### Crystals of space group P3m1 that contain sulfur compared by elastic constant C11 and Young's modulus

The table lists the elastic constant C11 and Young's modulus of 15 crystals of space group P3m1 that contain sulfur, which we calculate with Stillinger-Weber in LAMMPS 22 Jul 2025. The mean atomic mass is fixed by the formula and needs no calculation. These calculations leave open whether all the crystals can be made, since some of them are known only from theory.

```
crystal	mean atomic mass (u)	C11 (GPa)	Young's modulus (GPa)
Hg3Te2S	148	71.83	43.5
Hg4Te2SeS	146	70.07	43.9
Hg4TeSeS2	134	76.49	48.6
Zn2Hg4Te3S3	118	89.80	49.2
Cd3HgTe3S	119	76.12	55.4
Hg2SeS	128	89.76	57.0
Zn3HgTe3S	101	94.97	59.2
Hg8SeS7	119	99.29	62.9
Zn3Hg3Se5S	102	100.52	65.1
Zn3HgTe2SeS	95	121.08	72.1
Zn3Te2S	81	147.67	85.0
Zn6Cd2Se3S5	63	124.73	87.8
ZnCd2HgS4	77	124.48	91.2
Cd4HgS5	81	115.05	94.0
Zn6Te2SeS3	69	175.93	95.1
```

With 175.93 GPa, Zn6Te2SeS3 tops the table in elastic constant C11, and Hg4Te2SeS comes last with 70.07 GPa. In most cases, the crystal with the higher elastic constant C11 has the lower mean atomic mass. The tendency does not hold for Hg2SeS and Cd3HgTe3S. With an elastic constant C11 of 89.76 GPa, Hg2SeS exceeds Cd3HgTe3S (76.12 GPa) in this respect, but its mean atomic mass of 128 u is higher than that of Cd3HgTe3S, which is 119 u.